## Calculated maximum atomic spin moment and density of states near the Fermi level of films with (11-20) faces

Listed in the table are the maximum atomic spin moment and density of states near the Fermi level of 7 films with (11-20) faces, computed with PBE using the GPAW code.

```
crystal,crystal structure,film,max. spin moment of an atom (μB),DOS within 0.2 eV of the Fermi level (states/eV per atom)
Co2Rh(11-20),CdI2 type,3.9 Å,1.974,1.5
CoIr(11-20),R-3m,8.0 Å,1.806,1.5
CoRh(11-20),WC type,4.0 Å,2.039,1.4
FeAuSe2(11-20),R3m,4.1 Å,3.182,1.1
Ni2H(11-20),R-3m,3.8 Å,0.657,1.0
FeNi(11-20),WC type,8.8 Å,2.939,1.0
Ta2VN3(11-20),–,"9 Å, V at the surface",1.225,0.3
```

Taking the mean density of states near the Fermi level of the 3 crystals that contain cobalt gives 1.5 states/eV per atom, and the same mean for all the others gives 0.8 states/eV per atom. We looked for a connection between maximum atomic spin moment and density of states near the Fermi level in these data but found none that is clear.